**Films that contain copper: electron affinity, ionisation energy, mean nearest-neighbour distance and surface energy**

The table gives calculated values of the electron affinity, ionisation energy, mean nearest-neighbour distance and surface energy for 9 films that contain copper. The calculations were done in GPAW with PBE.

| crystal | crystal structure | film | electron affinity (eV) | ionisation energy (eV) | mean nearest-neighbour distance (Å) | surface energy (J/m²) |
|---|---|---|---|---|---|---|
| AlCuO2(11-20) | P6_3/mmc | 5.8 Å | 3.3 | 4.84 | 1.83 | 1.2 |
| CuCl(11-20) | wurtzite | 5.7 Å | 3.5 | 5.57 | 2.25 | -0.1 |
| Cu2HgI4(101) | I-42m | 5.6 Å | 4.1 | 5.33 | 2.59 | 0.1 |
| InCuSe2(110) | I-42d | 4.2 Å | 4.1 | 5.30 | 2.46 | 0.3 |
| CuAgS(010) | Cmcm | 6.8 Å | 4.2 | 4.93 | 2.27 | 0.3 |
| CuAsS(010) | Pnma | 3.8 Å | 4.9 | 5.04 | 2.24 | 0.3 |
| CrCuAsBr(11-20) | R3m | 3.7 Å | 5.1 | 5.10 | 2.43 | 0.1 |
| CuP2(001) | P2_1/c | 13.9 Å | 5.1 | 5.26 | 2.23 | 1.1 |
| CuAgF4(001) | P2_1/c | 5.7 Å | 6.9 | 6.98 | 1.90 | 0.1 |

Looking at the ionisation energy, the two ends of the range are CuAgF4(001) with 6.98 eV and AlCuO2(11-20) with 4.84 eV. When the crystals are compared, those with a higher ionisation energy usually show a lower surface energy, though there may be exceptions. InCuSe2(110) and CrCuAsBr(11-20) go against this tendency. InCuSe2(110) has the higher ionisation energy of the two (5.30 eV against 5.10 eV), but its surface energy (0.3 J/m²) is higher than that of CrCuAsBr(11-20) (0.1 J/m²). Likewise, CuP2(001) does not follow the pattern when it is compared with CuAgS(010). With 5.26 eV for CuP2(001) and 4.93 eV for CuAgS(010), CuP2(001) has the higher ionisation energy, but its surface energy is higher (1.1 J/m² against 0.3 J/m²).